For 13 crystals of space group P-3m1 that contain carbon, bulk modulus, volume per atom and elastic constant C44 were calculated with PET-MAD-S 1.6 using UPET and are tabulated below. Whether all of these crystals can be made does not follow from the calculations. Some are known only on paper.

```
crystal	bulk modulus (GPa)	volume per atom (Å³)	C44 (GPa)
V3WC4	256.9	9.52	206.33
SrHfB2C2	195.9	10.40	158.90
Ta5VC6	250.1	10.74	208.54
TiNb2C3	240.1	10.93	193.62
Ta5MoC6	263.1	10.97	209.61
Ta5NbC6	248.7	11.13	201.75
Ta2NbC3	239.6	11.18	194.51
Ti3V3Al2C4	156.2	11.73	145.10
Hf3TaNb2C6	249.0	11.74	203.99
ZrMoCN	252.6	11.75	171.11
Si2C	132.5	13.11	59.91
Nb4Si2CN	209.0	13.78	181.06
HfTaAlC	151.2	15.28	138.30
```

Where the bulk modulus is higher, the elastic constant C44 is mostly higher as well. Compared with Ta5NbC6, ZrMoCN has the higher bulk modulus (252.6 GPa against 248.7 GPa), yet its elastic constant C44 of 171.11 GPa is lower than the 201.75 GPa of Ta5NbC6.